**Band gap and mean nearest-neighbour distance of crystals of space group R3**

For 12 crystals of space group R3, band gap and mean nearest-neighbour distance were calculated with LDA, using Quantum ESPRESSO. The results are tabulated below. Mean atomic mass follows directly from composition and needs no calculation.

```
crystal	band gap (eV)	mean atomic mass (u)	mean nearest-neighbour distance (Å)
Ru4Si3Ge	0.188	70	2.3807
CsHgAs3O6	1.578	59	1.9039
Sr3Ga3SiGe2H3	0.283	54	2.0845
KHgAs3O6	1.523	51	1.8691
Fe3OsC4	0.165	51	1.8754
Li2NbOsS6	0.000	49	2.3340
Fe3RuC4	0.228	40	1.8639
Sc2TiGeO6	1.667	31	1.9808
Sc2TiZnO6	3.212	30	1.9428
Mg2TiGeO6	3.312	27	1.8871
Li7TaO6	4.496	23	1.8843
AlB5N6	4.961	14	1.5803
```

Band gap is largest for AlB5N6, at 4.961 eV, and smallest for Li2NbOsS6, at 0.000 eV. As a rule, the band gap is smaller in crystals whose mean atomic mass is higher. Compare CsHgAs3O6 and Li2NbOsS6: mean atomic mass is 59 u and 49 u, band gap is 1.578 eV and 0.000 eV. So CsHgAs3O6 has the higher mean atomic mass but the larger band gap. Likewise, KHgAs3O6 does not follow the tendency when set against Fe3RuC4. Its mean atomic mass is higher (51 u compared with 40 u), and still its band gap is larger (1.523 eV compared with 0.228 eV). For the 6 crystals that contain oxygen, the mean band gap comes to 2.631 eV. The other crystals give 0.971 eV.